The table below lists the shear modulus and formation energy of 17 crystals that contain rubidium, all calculated with PBE in VASP.

\begin{tabular}{lrr}
\hline
crystal & shear modulus (GPa) & formation energy (eV/atom) \\
\hline
RbMgF3 (cubic perovskite) & 41 & -3.25 \\
RbNiF3 (cubic perovskite) & 40 & -2.18 \\
RbAlO2 (Pna2\_1) & 33 & -2.54 \\
RbMgScN2 (P-4m2) & 19 & -0.80 \\
Rb2CdHgF6 (Fm-3m) & 17 & -2.20 \\
Rb2PtC2 (P-3m1) & 17 & -0.13 \\
Rb2PtSi2 (P-3m1) & 8 & -0.05 \\
RbKAu2 (Heusler) & 7 & -0.28 \\
Rb8Se3S (Pm-3m) & 7 & -1.05 \\
CsRbCl2 (R-3m) & 7 & -1.98 \\
Rb3BrCl2 (P-6m2) & 6 & -1.89 \\
Rb4SeS4 (P-43m) & 6 & -0.67 \\
CsRbClF (P4mm) & 6 & -2.27 \\
CsRb3I2Br2 (I4/mmm) & 5 & -1.71 \\
Rb2TeBr6 (Fm-3m) & 5 & -1.15 \\
CsRbZrCl6 (F-43m) & 4 & -2.03 \\
RbF (zinc blende) & 3 & -2.59 \\
\hline
\end{tabular}

Knowing the formation energy of a crystal here tells us little about its shear modulus.